## Calculated band gap and surface energy for films with (11-20) faces that contain oxygen

We calculated the band gap and surface energy for 16 films with (11-20) faces that contain oxygen, using r2SCAN in the unnamed code, and collected the results in the table that follows.

```
crystal           crystal structure    film  band gap (eV)  surface energy (J/m²)
Ti6NO2(11-20)                 P-31m  10.2 Å           0.00                  2.747
Mg3ZnO4(11-20)                 R-3m   4.5 Å           1.16                  2.389
Mg2ZnO3(11-20)                P-3m1   9.0 Å           1.99                  2.175
NaCoO2(11-20)                  R-3m  10.1 Å           0.53                  2.059
LiOsO3(11-20)                  R-3c   5.1 Å           0.00                  1.411
MgZnO2(11-20)                  P3m1   9.8 Å           2.60                  1.344
LaY3O6(11-20)                  P3m1   7.4 Å           3.28                  1.334
La2MgMnO6(11-20)                R-3   8.2 Å           1.82                  1.327
Mg2ZnCdO4(11-20)               P3m1   6.6 Å           2.19                  1.151
LiNbO3(11-20)                   R3c   5.2 Å           3.81                  1.082
ZnCdO2(11-20)                  P3m1   6.7 Å           1.21                  0.843
NaBiO3(11-20)                   R-3   5.6 Å           1.44                  0.817
RbSrCO3F(11-20)               P-6m2  10.5 Å           4.30                  0.509
CdHClO(11-20)                P6_3mc   3.7 Å           4.03                  0.379
RbBrO3(11-20)                   R3m   9.2 Å           4.71                  0.220
KBrO3(11-20)                    R3m   5.9 Å           5.08                  0.190
```

Looking across the table, a larger band gap tends to come with a lower surface energy. Compare MgZnO2(11-20) with ZnCdO2(11-20). The band gap is larger for MgZnO2(11-20) (2.60 eV against 1.21 eV), but the surface energy of MgZnO2(11-20) is higher (1.344 J/m² against 0.843 J/m²). Of all the crystals here, the surface energy is highest for Ti6NO2(11-20) (2.747 J/m²) and lowest for KBrO3(11-20) (0.190 J/m²).